### Calculated mean nearest-neighbour distance and surface energy for films with (11-20) faces that contain arsenic

Calculated here with SevenNet-l3i5+D3(BJ) in SevenNet: mean nearest-neighbour distance and surface energy of 6 films with (11-20) faces that contain arsenic, one row per crystal.

| crystal | crystal structure | film | mean nearest-neighbour distance (Å) | surface energy (J/m²) |
|---|---|---|---|---|
| Al2In3As3P2(11-20) | R3m | 8.3 Å | 2.469 | 0.79 |
| In3SbAs2(11-20) | P3m1 | 6.6 Å | 2.690 | 0.55 |
| CdAs2O6(11-20) | P-31m | 7.3 Å | 1.850 | 1.26 |
| GaInAsP(11-20) | R3m | 8.3 Å | 2.421 | 0.80 |
| In2AsP(11-20) | R3m | 4.3 Å | 2.552 | 0.62 |
| GaAlAs2(11-20) | P3m1 | 4.0 Å | 2.414 | 0.73 |

The highest surface energy in the table belongs to CdAs2O6(11-20) (1.26 J/m²), the lowest surface energy to In3SbAs2(11-20) (0.55 J/m²). Set side by side, mean nearest-neighbour distance and surface energy mostly run against each other, a larger mean nearest-neighbour distance going with a lower surface energy. An exception is Al2In3As3P2(11-20) against GaAlAs2(11-20). Its mean nearest-neighbour distance is larger (2.469 Å against 2.414 Å), yet its surface energy is higher (0.79 J/m² against 0.73 J/m²).